### Crystals of space group C222 and their calculated net spin moment per atom and mean nearest-neighbour distance

The table summarizes the net spin moment per atom and mean nearest-neighbour distance computed for 6 crystals of space group C222, using the PBE method as implemented in Quantum ESPRESSO. The mean atomic mass is not a calculated result but follows directly from the chemical formula.

| crystal | net moment per atom (μB) | mean atomic mass (u) | mean nearest-neighbour distance (Å) |
|---|---|---|---|
| HfV2O6 | 0.222 | 42 | 1.7994 |
| Ti3WO8 | 0.122 | 38 | 1.9557 |
| Ti3VO8 | 0.082 | 27 | 1.9318 |
| Ti3TaO8 | 0.037 | 38 | 1.9720 |
| Ti3NbO8 | 0.033 | 30 | 1.9688 |
| Mn2SeS | 0.000 | 55 | 2.4133 |

The upper end of the mean nearest-neighbour distance range is occupied by Mn2SeS (2.4133 Å) and the lower end by HfV2O6 (1.7994 Å). Crystals with a larger net spin moment per atom tend to show a smaller mean nearest-neighbour distance. This tendency is not followed by Ti3WO8 and Ti3VO8. Although the net spin moment per atom of Ti3WO8 is larger (0.122 μB against 0.082 μB), its mean nearest-neighbour distance of 1.9557 Å is larger than the 1.9318 Å of Ti3VO8.